Point defects in crystals that contain carbon: calculated change in volume per atom, density of states near the Fermi level and distance to the site's neighbours

The table lists the change in volume per atom, density of states near the Fermi level and distance to the site's neighbours of 16 point defects in crystals that contain carbon, calculated with r2SCAN in VASP.

| crystal | crystal structure | defect | change in volume (%) | DOS within 0.4 eV of the Fermi level (states/eV per atom) | mean distance to neighbours (Å) |
|---|---|---|---|---|---|
| Hf2Al4C5 | R-3m | 20% N | -1.688 | 0.10 | 2.3050 |
| TaNbC2 | R-3m | 25% N | -0.569 | 0.31 | 2.2858 |
| TiTa3Al2C2 | P3m1 | N-doped, cell of 32 atoms | -0.361 | 0.33 | 2.1753 |
| Si5Ge2C3 | Cm | P-doped, cell of 30 atoms | -0.279 | 0.12 | 1.8318 |
| GaMo2C | P6_3/mmc | 25% N | -0.061 | 0.59 | 2.0987 |
| NbMoC2 | P-3m1 | 25% Ta | -0.028 | 0.59 | 2.2638 |
| Si2GeC | P-4m2 | 6.25% Al | 0.319 | 0.10 | 2.0879 |
| Si3Ge2C | Cm | 25% As | 0.476 | 0.17 | 2.4014 |
| HfC | rock salt | 12.5% F | 0.519 | 0.22 | 2.4188 |
| TaMoCN | P-6m2 | 12.5% B | 0.625 | 0.43 | 2.2607 |
| Si3C | R3m | Al-doped, cell of 28 atoms | 0.799 | 0.13 | 2.1499 |
| Nb2CN | Imm2 | 25% B | 1.401 | 0.56 | 2.2730 |
| Re2C | P6_3/mmc | S-doped, cell of 24 atoms | 2.751 | 0.26 | 2.2709 |
| Hf3CN2 | P6_322 | 8.33% Se | 3.521 | 0.24 | 2.4924 |
| Si5GeC4 | Imm2 | 25% B | 3.705 | 0.08 | 2.0137 |
| Mo2C | Pbcn | Si-doped, cell of 24 atoms | 4.096 | 0.58 | 2.3361 |

In this table, the change in volume per atom and the distance to the site's neighbours vary largely independently of each other. Si-doped Mo2C has the largest change in volume per atom in the table, and Hf2Al4C5 with 20% N has the smallest change in volume per atom.